**Band gaps across crystals of space group I-42d**

The numbers below are calculated, not measured. They give band gaps for 8 crystals of space group I-42d, from HSE06 runs in VASP. All crystal structures come from an earlier relaxation with PBEsol. The mean atomic mass only depends on the formula. It isn't one of the calculated values.

<table>
<tr><th>crystal</th><th>band gap (eV)</th><th>mean atomic mass (u)</th></tr>
<tr><td>GaInSb2</td><td>0.609</td><td>107.0</td></tr>
<tr><td>ZnSnAs2</td><td>0.735</td><td>83.5</td></tr>
<tr><td>CdGeAs2</td><td>0.500</td><td>83.7</td></tr>
<tr><td>AgInTe2</td><td>0.913</td><td>119.5</td></tr>
<tr><td>SnO2</td><td>3.922</td><td>50.2</td></tr>
<tr><td>CuBS2</td><td>2.772</td><td>34.6</td></tr>
<tr><td>GaAuS2</td><td>0.877</td><td>82.7</td></tr>
<tr><td>TiZnN2</td><td>2.738</td><td>35.3</td></tr>
</table>

If you sort by mean atomic mass, the band gap mostly drops as you go. A higher mean atomic mass tends to mean a smaller band gap. ZnSnAs2 and AgInTe2 are a counterexample. With 119.5 u against 83.5 u, AgInTe2 has the higher mean atomic mass. But its band gap is larger: 0.913 eV, against 0.735 eV for ZnSnAs2. Of all these crystals, SnO2 has the largest band gap and CdGeAs2 the smallest. The values are 3.922 eV and 0.500 eV.